Using VASP 6.6.1 with PBE+D3(BJ), I obtained density and refractive index for 7 crystals that contain oxygen. These are listed in the table.

```
crystal    structure  density (g/cm³)  long-wavelength refractive index
CaSnO2          P4mm            4.624                               2.4
MgSn2PbO4       I4mm            6.119                               2.5
V2O5            Pmmn            3.355                               2.4
LuIO          P4/nmm            7.963                               2.2
YAlO3           P3m1            4.520                               2.0
MgH2O2         P-3m1            2.457                               1.6
AlHO2           Pmmn            3.094                               1.7
```

- Of all the crystals, LuIO has the highest density, at 7.963 g/cm³, and MgH2O2 has the lowest, at 2.457 g/cm³.
- Crystals with a higher density mostly have a higher refractive index as well.
- An exception is LuIO: its density (7.963 g/cm³) is higher than that of CaSnO2 (4.624 g/cm³), yet its refractive index (2.2) is lower than that of CaSnO2 (2.4).